Calculated surface energy, mean nearest-neighbour distance and density of states near the Fermi level of films with (100) faces

Each row gives the surface energy, mean nearest-neighbour distance and density of states near the Fermi level of one of 10 films with (100) faces, as calculated with PBEsol in VASP.

| crystal | crystal structure | film | surface energy (J/m²) | mean nearest-neighbour distance (Å) | DOS within 0.2 eV of the Fermi level (states/eV per atom) |
|---|---|---|---|---|---|
| TlAuSe2(100) | I-4m2 | 9.2 Å | 0.079 | 2.633 | 0.347 |
| RuPbO4(100) | P-42_1m | 9.5 Å | 0.452 | 1.917 | 0.437 |
| AlSb(100) | I-4m2 | 16.3 Å | 0.530 | 2.794 | 0.390 |
| SrAl4(100) | I4/mmm | 4.4 Å | 0.963 | 2.810 | 0.586 |
| Ag5Au4(100) | I4/mmm | 8.6 Å | 1.230 | 2.800 | 0.311 |
| RuO2(100) | rutile | 11.2 Å | 1.669 | 1.918 | 0.590 |
| TiNiSi2(100) | Pmn2_1 | 5.7 Å | 1.683 | 2.393 | 0.719 |
| Si3GeC2(100) | Imm2 | 4.8 Å | 1.837 | 1.942 | 0.501 |
| TiAg(100) | P4/nmm | 4.3 Å | 1.872 | 2.681 | 1.394 |
| Ni3Mo(100) | Pmmn | 6.3 Å | 2.593 | 2.458 | 1.004 |

The tendency is clear but not strict: a higher density of states near the Fermi level usually means a higher surface energy. RuPbO4(100) goes against this: its density of states near the Fermi level is higher than that of Ag5Au4(100) (0.437 states/eV per atom against 0.311 states/eV per atom), yet its surface energy is lower (0.452 J/m² against 1.230 J/m²). The highest density of states near the Fermi level in the table belongs to TiAg(100) (1.394 states/eV per atom), the lowest to Ag5Au4(100) (0.311 states/eV per atom).